Using VASP 6.6.1, I obtained the change in volume per atom and distance to the site's neighbours of 10 point defects in crystals that contain ruthenium at the PBE level. These calculated values are listed in the table.

\begin{tabular}{lrrrr}
\hline
crystal & crystal structure & defect & change in volume (\%) & mean distance to neighbours (Å) \\
\hline
LaRu3B2 & P6/mmm & Cl-doped, cell of 36 atoms & 2.03 & 2.36 \\
TaNbRu2 & P4/mmm & Hf-doped, cell of 32 atoms & 0.23 & 2.73 \\
RuSbAs & Pmn2\_1 & 12.5\% Mn, −1\% biaxial strain in the (010) plane & 0.09 & 2.57 \\
Zr2FeRuSe2 & R3m & 25\% As & 0.08 & 2.80 \\
RuSb2 & Pnnm & 12.5\% Fe, −2.4\% biaxial strain in the (001) plane & 0.06 & 2.57 \\
AlRu & CsCl type & Ir-doped, cell of 32 atoms & 0.02 & 2.61 \\
ScRuP & P-62m & 16.7\% S & -0.02 & 2.52 \\
Sr2TiRuO6 & P4/mmm & Sc-doped, cell of 40 atoms & -0.98 & 2.67 \\
Ba2LaRuO6 & R-3 & Ca-doped, cell of 40 atoms & -1.58 & 2.32 \\
RuSi & P2\_13 & 25\% Fe & -3.84 & 2.66 \\
\hline
\end{tabular}

In this table I find no clear relation between the change in volume per atom and the distance to the site's neighbours. The change in volume per atom ranges from -3.84 % for RuSi with 25% Fe to 2.03 % for Cl-doped LaRu3B2.